This table reports the density and volume per atom of 9 crystals of space group R-3m, calculated with PBEsol using Quantum ESPRESSO. No calculation is involved in the mean atomic mass, which follows from the composition given by the formula.

\begin{tabular}{lrrr}
\hline
crystal & density (g/cm³) & mean atomic mass (u) & volume per atom (Å³) \\
\hline
Sn2TeS & 6.103 & 99 & 27.0 \\
AlSb & 5.519 & 74 & 22.4 \\
GaAs & 5.214 & 72 & 23.0 \\
BSb & 6.045 & 66 & 18.2 \\
InOF & 7.053 & 50 & 11.8 \\
Al10Cu4Ru & 4.376 & 42 & 15.8 \\
LiMoO2 & 6.374 & 34 & 8.8 \\
AlBN2 & 4.023 & 16 & 6.8 \\
Li3Al2 & 1.565 & 15 & 15.9 \\
\hline
\end{tabular}

There is a general tendency for the volume per atom to be larger where the mean atomic mass is higher. This does not hold for InOF compared with Li3Al2. With a higher mean atomic mass, 50 u versus 15 u, InOF nonetheless has a smaller volume per atom, 11.8 Å³ versus 15.9 Å³. Of all entries, AlBN2 has the smallest volume per atom at 6.8 Å³, whereas Sn2TeS reaches 27.0 Å³, the largest volume per atom listed.